Change in volume per atom and distance to the site's neighbours of point defects in crystals that contain copper

We consider 8 point defects in crystals that contain copper. Their change in volume per atom and distance to the site's neighbours were calculated with VASP 6.6.1 at the r2SCAN level and are listed below.

```
crystal    crystal structure                      defect  change in volume (%)  mean distance to neighbours (Å)
CaCuP               P6_3/mmc                    12.5% Ge                   1.5                             2.37
MgCuP                   Pnma  Pb-doped, cell of 24 atoms                  10.2                             2.72
NaCuAs              P6_3/mmc  Ti-doped, cell of 24 atoms                  -6.9                             2.94
Al5CuMo2              P4/mmm                      10% Hg                   2.6                             2.80
LaCu5                 P6/mmm                    16.7% Hf                  -2.5                             3.07
Cu2NF                  P-4m2                       25% O                  -3.1                             2.02
In2Cu3Pd3               Pmm2                    8.33% Au                   1.3                             2.76
InCuSe2                I-42d  Re-doped, cell of 32 atoms                  -1.7                             2.41
```

The change in volume per atom does not follow the distance to the site's neighbours in any evident way here.